Below you will find 16 point defects in crystals that contain oxygen, together with their maximum gap near the Fermi level and maximum atomic spin moment. These numbers were calculated using VASP 6.6.1 and HSE06. Before these calculations, the crystal structures were relaxed with a different method, r2SCAN.

| crystal | crystal structure | defect | max. gap near the Fermi level (eV) | max. spin moment of an atom (μB) |
|---|---|---|---|---|
| WO3 | P6/mmm | 16.7% Mn | 0.83 | 2.822 |
| Ga4CdO7 | C2/c | Ni-doped, cell of 24 atoms | 3.10 | 2.064 |
| NiMoO4 | P2/c | F-doped, cell of 24 atoms | 2.03 | 1.713 |
| HfWO5 | C2 | O vacancy (next to 2 W), cell of 27 atoms | 1.97 | 0.844 |
| SiO2 | P3_221 | 4.17% Li | 4.81 | 0.711 |
| Zr3TiO8 | I-42m | Zr vacancy (8-fold site), cell of 23 atoms | 2.26 | 0.686 |
| YTaO4 | P2/c | Y-on-Ta antisite, cell of 24 atoms | 3.55 | 0.580 |
| LiNbO3 | R3c | Pt-doped, cell of 40 atoms | 2.13 | 0.412 |
| BaTiO3 | Amm2 | O vacancy (next to 2 Ti), cell of 29 atoms | 2.31 | 0.370 |
| LuScB2O6 | R-3 | Sc vacancy, cell of 39 atoms | 5.04 | 0.349 |
| MgO2 | Pa-3 | 12.5% B | 2.04 | 0.288 |
| LuScAl2O6 | P-3m1 | Cl-doped, cell of 30 atoms | 4.90 | 0.192 |
| MgTiO3 | R3c | In-doped, cell of 40 atoms | 4.36 | 0.175 |
| LiIO3 | P6_3 | F interstitial, cell of 31 atoms | 3.60 | 0.151 |
| MgSiO3 | R-3 | Ga-doped, cell of 40 atoms | 7.14 | 0.124 |
| ZrHfO4 | Pban | In-doped, cell of 24 atoms | 5.20 | 0.070 |

As a rule, crystals with a larger maximum gap near the Fermi level have a smaller maximum atomic spin moment, though there are exceptions. Compare SiO2 with 4.17% Li with MgO2 with 12.5% B. Although SiO2 with 4.17% Li has the larger maximum gap near the Fermi level of the two (4.81 eV and 2.04 eV), its maximum atomic spin moment of 0.711 μB is larger than the 0.288 μB of MgO2 with 12.5% B. The maximum gap near the Fermi level of F-doped NiMoO4 is 2.03 eV, very close to the 2.04 eV of MgO2 with 12.5% B. Their maximum atomic spin moment, on the other hand, is quite different, at 1.713 μB and 0.288 μB.